## A computational survey of densities of states near the Fermi level in crystals of space group Pmm2

For 8 crystals of space group Pmm2, the densities of states near the Fermi level were determined by calculation. The method was r2SCAN+SOC and the code was the unnamed code. The geometries used here were obtained from earlier relaxations with r2SCAN. The mean atomic mass requires no calculation, as it is fixed by the chemical formula.

| crystal | DOS within 0.2 eV of the Fermi level (states/eV per atom) | mean atomic mass (u) |
|---|---|---|
| AlPt2Mo | 0.540 | 128 |
| NbPt2Mo | 0.489 | 145 |
| TaPt2Mo | 0.448 | 167 |
| Zn3Ag3Pb2 | 0.319 | 117 |
| Zn3Ag3Ge2 | 0.300 | 83 |
| Zn3Ag3Sn2 | 0.273 | 95 |
| Si5Pb3 | 0.218 | 95 |
| Zn3Ga2Ag3 | 0.204 | 82 |

The highest density of states near the Fermi level in the table belongs to AlPt2Mo (0.540 states/eV per atom), and the lowest to Zn3Ga2Ag3 (0.204 states/eV per atom). A higher mean atomic mass is, for the most part, accompanied by a higher density of states near the Fermi level. One exception is TaPt2Mo relative to AlPt2Mo. The mean atomic mass is 167 u for TaPt2Mo and 128 u for AlPt2Mo, but the density of states near the Fermi level of TaPt2Mo, 0.448 states/eV per atom, is lower than the 0.540 states/eV per atom of AlPt2Mo. The series Zn3Ag3Ge2 0.300 states/eV per atom, Zn3Ag3Sn2 0.273 states/eV per atom, Zn3Ag3Pb2 0.319 states/eV per atom differs only in one element, taken from successive rows of the same group, yet shows no monotonic trend in the density of states near the Fermi level. The mean density of states near the Fermi level is 0.492 states/eV per atom for the 3 crystals that contain molybdenum and 0.263 states/eV per atom for all others.